Calculated longitudinal speed of sound and elastic constant C44 of crystals of space group P3m1

For 19 crystals of space group P3m1 we collect here the longitudinal speed of sound and elastic constant C44, obtained from calculations with PBEsol in GPAW.

```
crystal      longitudinal speed of sound (km/s)  C44 (GPa)
InAlN2                                     6.90      59.98
Al3AsPN                                    6.78      36.82
B2SbAs                                     6.69      85.15
AlBSbP                                     6.42      41.30
ZrGeC2                                     6.36      37.22
WMoC                                       6.33     156.18
AlAgS2                                     5.43      24.21
Al4Sb2AsP                                  5.34      25.96
Zn3CdO4                                    5.32      23.64
AlGa2As3                                   5.17      36.12
AlInAsP                                    5.17      27.65
Zn3CdS4                                    4.99      23.24
LiCrPBr                                    4.81      24.38
Zn4TeSeS2                                  4.56      23.43
AlGa2Sb2As                                 4.44      28.56
ZnCd2Se3                                   3.79      15.92
Zn3Hg3Se2S4                                3.76      18.07
MgZnCdTe3                                  3.49      12.84
MgCdHgSe3                                  3.49      12.73
```

- Compare Al3AsPN and AlGa2As3: the elastic constant C44 is 36.82 GPa and 36.12 GPa, nearly identical, whereas the longitudinal speed of sound is 6.78 km/s and 5.17 km/s.
- On the whole, the longitudinal speed of sound is higher in crystals whose elastic constant C44 is higher, although not in every case.
- Compare AlGa2Sb2As with Zn3CdO4. Although AlGa2Sb2As has the higher elastic constant C44 (28.56 GPa versus 23.64 GPa), its longitudinal speed of sound of 4.44 km/s is lower than that of Zn3CdO4, which is 5.32 km/s.
- The 4 crystals that contain selenium have a mean longitudinal speed of sound of 3.90 km/s, the others one of 5.58 km/s.